# Results for point defects in crystals that contain germanium: maximum gap near the Fermi level and defect formation energy

The table below lists the maximum gap near the Fermi level and defect formation energy of 17 point defects in crystals that contain germanium, which I calculated with PBE in GPAW 26.7.0.

```
crystal     crystal structure                                                                                                 defect  max. gap near the Fermi level (eV)  defect formation energy (eV)
Al4SiGeS10             Pmn2_1                                                              S vacancy (site 5 of 8), cell of 31 atoms                                 1.6                          2.87
Si7Ge                      Cm                                                                    Si-on-Ge antisite, cell of 32 atoms                                 0.4                          0.15
SiGe              zinc blende                                                                      Ge interstitial, cell of 55 atoms                                 0.3                          3.29
Ge5SnN8                    Pm                                                      Sn-on-Ge antisite (site 2 of 5), cell of 28 atoms                                 1.3                          1.35
Zr2SiGeO8                 I-4                                                             Zr vacancy (site 1 of 2), cell of 23 atoms                                 3.1                         16.14
Si3Ge                    P3m1  Ge-on-Si antisite (next to 1 Ge and 3 Si), −1.5% biaxial strain in the (0001) plane, cell of 36 atoms                                 0.4                         -0.08
ZnGeCl6                     –                                                                    Zn vacancy, sheet, cell of 31 atoms                                 2.4                          5.19
Si3Ge3N8                 Imm2                                                              N vacancy (site 2 of 4), cell of 27 atoms                                 0.8                          3.86
SiGe2SnO8                Pmmm                                                      Sn-on-Ge antisite (site 2 of 2), cell of 36 atoms                                 1.4                          0.63
Si3GeO8                  Pmmm                                                              O vacancy (site 4 of 4), cell of 35 atoms                                 2.4                          6.19
GeS                         –                                                              S-on-Ge antisite, sheet, cell of 32 atoms                                 1.4                          2.14
SiGe5N8                    Pm                                                             Ge vacancy (site 2 of 5), cell of 27 atoms                                 1.4                          8.72
GaGeTe                      –                                                             Ge-on-Te antisite, sheet, cell of 24 atoms                                 0.3                          1.77
SiGeO4                   Cmmm                                                    O vacancy (next to 1 Ge and 2 Si), cell of 23 atoms                                 3.0                          4.34
Si3Ge5                     Cm                                                     Si-on-Ge antisite (site 7 of 10), cell of 32 atoms                                 0.3                          0.03
GeSb2Te4                    –                                                             Sb-on-Ge antisite, sheet, cell of 28 atoms                                 0.5                          0.30
Ge3N4                    P31c                                                                       H interstitial, cell of 29 atoms                                 1.9                          1.60
```

Crystals with a higher defect formation energy mostly had a larger maximum gap near the Fermi level as well. This did not hold for the Ge interstitial in SiGe compared with the Sn-on-Ge antisite in SiGe2SnO8. With a higher defect formation energy of 3.29 eV against 0.63 eV, the Ge interstitial in SiGe still had a smaller maximum gap near the Fermi level, 0.3 eV against 1.4 eV. Another exception was the N vacancy in Si3Ge3N8. Its defect formation energy of 3.86 eV was higher than the 1.60 eV of the H interstitial in Ge3N4, but its maximum gap near the Fermi level, 0.8 eV, was smaller than the 1.9 eV of the H interstitial in Ge3N4. The lowest defect formation energy belonged to the Ge-on-Si antisite in Si3Ge (-0.08 eV) and the highest defect formation energy to the Zr vacancy in Zr2SiGeO8 (16.14 eV).